**Comparing formation energy and minimum direct gap in crystals that contain tin**

Using GPAW with PBEsol, the formation energy and minimum direct gap were calculated for 9 crystals that contain tin. The table below shows what came out. The mean atomic mass is given for reference. It follows from the formula and is not something the calculations produce.

```
crystal          formation energy (eV/atom)  minimum direct gap (eV)  mean atomic mass (u)
CdHgSnTe4 (I-4)                      −0.198                      0.1                134.59
Ba3SnO4 (Amm2)                       −2.281                      2.3                 74.34
SiSn (Amm2)                           0.123                      0.3                 73.40
ZrSnS4 (Imma)                        −0.954                      0.3                 56.36
Si4GeSn (P-1)                         0.054                      0.8                 50.61
K2GeSnCl6 (Pm)                       −1.399                      2.8                 48.22
GeSnO4 (P-4m2)                       −1.489                      0.9                 42.56
Ca2SnO4 (Pbam)                       −2.580                      2.9                 37.55
Ge2SnCO8 (Cmm2)                      −1.189                      0.9                 33.66
```

Of all the crystals in the table, SiSn has the highest formation energy, at 0.123 eV/atom, and Ca2SnO4 has the lowest formation energy, at −2.580 eV/atom. In this table, a higher formation energy mostly comes with a smaller minimum direct gap. We should read this as a tendency, since not every pair of crystals follows it. SiSn does not follow this pattern. Its formation energy of 0.123 eV/atom is higher than the −0.198 eV/atom of CdHgSnTe4, yet its minimum direct gap, 0.3 eV, is larger than that of CdHgSnTe4 (0.1 eV). We can split the table into two groups. The 4 crystals that contain oxygen have an average formation energy of −1.885 eV/atom, and the other crystals average −0.475 eV/atom.

These results say nothing about whether each crystal can be made in practice. A few of them exist only on paper.